# Table of density and mean nearest-neighbour distance for crystals that contain niobium

We calculate the density and mean nearest-neighbour distance of 7 crystals that contain niobium with PET-OMat-S, using UPET 0.3.1, and collect the results in the table below. The mean atomic mass is not a calculated result. It follows from the formula.

```json
[
  {"crystal": "HfNb", "structure": "Cmmm", "density (g/cm³)": 11.26, "mean nearest-neighbour distance (Å)": 2.9449, "mean atomic mass (u)": 135.7},
  {"crystal": "Nb8Ni2SiSn", "structure": "P422", "density (g/cm³)": 8.14, "mean nearest-neighbour distance (Å)": 2.5940, "mean atomic mass (u)": 84.0},
  {"crystal": "ZrNb2Pb3O9", "structure": "Cmmm", "density (g/cm³)": 8.15, "mean nearest-neighbour distance (Å)": 2.2215, "mean atomic mass (u)": 69.5},
  {"crystal": "Nb2B", "structure": "I4/mcm", "density (g/cm³)": 7.82, "mean nearest-neighbour distance (Å)": 2.4910, "mean atomic mass (u)": 65.5},
  {"crystal": "TaNb3N4", "structure": "Imm2", "density (g/cm³)": 9.83, "mean nearest-neighbour distance (Å)": 2.2144, "mean atomic mass (u)": 64.5},
  {"crystal": "ScNbSi2", "structure": "Pmc2_1", "density (g/cm³)": 4.90, "mean nearest-neighbour distance (Å)": 2.5433, "mean atomic mass (u)": 48.5},
  {"crystal": "Na3TaNb2O9", "structure": "P-3m1", "density (g/cm³)": 5.02, "mean nearest-neighbour distance (Å)": 2.1602, "mean atomic mass (u)": 38.6}
]
```

As a rule, where the mean nearest-neighbour distance is larger, the mean atomic mass is higher too. The tendency does not hold for ScNbSi2 and ZrNb2Pb3O9. With 2.5433 Å against 2.2215 Å, ScNbSi2 has the larger mean nearest-neighbour distance, yet its mean atomic mass (48.5 u) is lower than that of ZrNb2Pb3O9 (69.5 u).